**Volume per atom and Young's modulus of crystals that contain hafnium**

Below you'll find 12 crystals that contain hafnium with their volume per atom and Young's modulus. These are calculated values. The method was MACE-MPA-0+D3(BJ), run in MACE.

```
crystal	structure	volume per atom (Å³)	Young's modulus (GPa)
HfSi2GeO8	C2	15.98	42
MgHfIn6O12	C2	15.10	47
Hf3PtSe5S3	P3m1	22.47	56
ZrHf4Se10	C2/m	24.02	59
HfSeS	P3m1	22.74	61
ZrHf4Ti3S16	P-3m1	20.77	61
BaZrHfSnO6	Fmm2	14.84	165
Ba2Sr2Zr3HfO12	P-1	14.54	209
Ba2Sr2ZrHf3O12	P-1	14.31	225
Zr5HfSi2O16	I-4m2	10.80	229
HfTiAl4O10	Amm2	10.67	234
HfAl2PbO6	P4/mmm	10.30	274
```

ZrHf4Se10 has the largest volume per atom in the table, at 24.02 Å³. HfAl2PbO6 has the smallest, at 10.30 Å³. Young's modulus and volume per atom mostly move in opposite directions. Where the Young's modulus is higher, the volume per atom is usually smaller.

Against this, HfSeS has a higher Young's modulus than MgHfIn6O12 (61 GPa against 47 GPa). Its volume per atom, 22.74 Å³, is larger than that of MgHfIn6O12, 15.10 Å³. The mean volume per atom is 13.32 Å³ for the 8 crystals that contain oxygen. It is 22.50 Å³ for all others.